### Crystals that contain arsenic: computed volume per atom and bulk modulus

The volume per atom and bulk modulus of 9 crystals that contain arsenic, calculated at the WC level with SIESTA 5.4.2, are listed in the table.

\begin{tabular}{lrr}
\hline
crystal & volume per atom (Å³) & bulk modulus (GPa) \\
\hline
NbAs (I4\_1md) & 17.463 & 168 \\
ZrAs (zinc blende) & 26.976 & 81 \\
Y2Be3As4 (P-6m2) & 21.209 & 72 \\
GaAs (zinc blende) & 23.218 & 69 \\
ZnSnAs2 (I-42d) & 25.384 & 66 \\
MgCdSi2As4 (I-4) & 23.991 & 64 \\
Al2SbAs (P3m1) & 26.378 & 60 \\
MgSnAs2 (I-42d) & 28.137 & 51 \\
MgHgPb2As4 (I-4) & 30.072 & 45 \\
\hline
\end{tabular}

Among the crystals listed, MgHgPb2As4 exhibits the largest volume per atom, at 30.072 Å³, while NbAs exhibits the smallest, at 17.463 Å³. In most cases, the volume per atom is smaller where the bulk modulus is higher. This tendency is not followed by ZrAs and MgCdSi2As4. Although the bulk modulus of ZrAs is higher (81 GPa against 64 GPa), its volume per atom of 26.976 Å³ is larger than the 23.991 Å³ of MgCdSi2As4. Averaged over the 3 crystals that contain magnesium, the volume per atom amounts to 27.400 Å³. The average over the rest of the table is 23.438 Å³.